# Computed values of band gap, density of states near the Fermi level, Fermi velocity and mean nearest-neighbour distance for crystals of space group R3m that contain sulfur

The following table gives the calculated band gap, density of states near the Fermi level, Fermi velocity and mean nearest-neighbour distance of 9 crystals of space group R3m that contain sulfur. The calculations were carried out with PBEsol in SIESTA 5.4.2.

| crystal | band gap (eV) | DOS within 0.2 eV of the Fermi level (states/eV per atom) | mean Fermi velocity (×10⁵ m/s) | mean nearest-neighbour distance (Å) |
|---|---|---|---|---|
| AuSbS2 | 0.0 | 0.213 | 4.566 | 2.57 |
| TiAgS2 | 0.0 | 0.522 | 3.626 | 2.51 |
| ZrAgS2 | 0.0 | 0.390 | 4.810 | 2.61 |
| InCuSO | 0.0 | 0.241 | 3.354 | 2.28 |
| YNbCS | 0.0 | 0.277 | 3.462 | 2.37 |
| HfAgS2 | 0.0 | 0.371 | 5.181 | 2.59 |
| InCuTeS | 0.0 | 0.291 | 3.383 | 2.43 |
| AlAgTeS | 0.0 | 0.216 | 5.361 | 2.65 |
| InAgTeS | 0.0 | 0.377 | 5.201 | 2.78 |

At one end of the range lies InAgTeS, with a mean nearest-neighbour distance of 2.78 Å, and at the other end lies InCuSO, with a mean nearest-neighbour distance of 2.28 Å. In general, a larger mean nearest-neighbour distance is accompanied by a higher Fermi velocity, although the relation is not strict. An exception is provided by ZrAgS2 and HfAgS2. The mean nearest-neighbour distance is larger for ZrAgS2, at 2.61 Å compared with 2.59 Å, yet the Fermi velocity of ZrAgS2 is lower, at 4.810 ×10⁵ m/s compared with 5.181 ×10⁵ m/s. When one element is exchanged for its heavier homologue down the group, as in TiAgS2 2.51 Å, ZrAgS2 2.61 Å, HfAgS2 2.59 Å, the mean nearest-neighbour distance does not change in a single direction.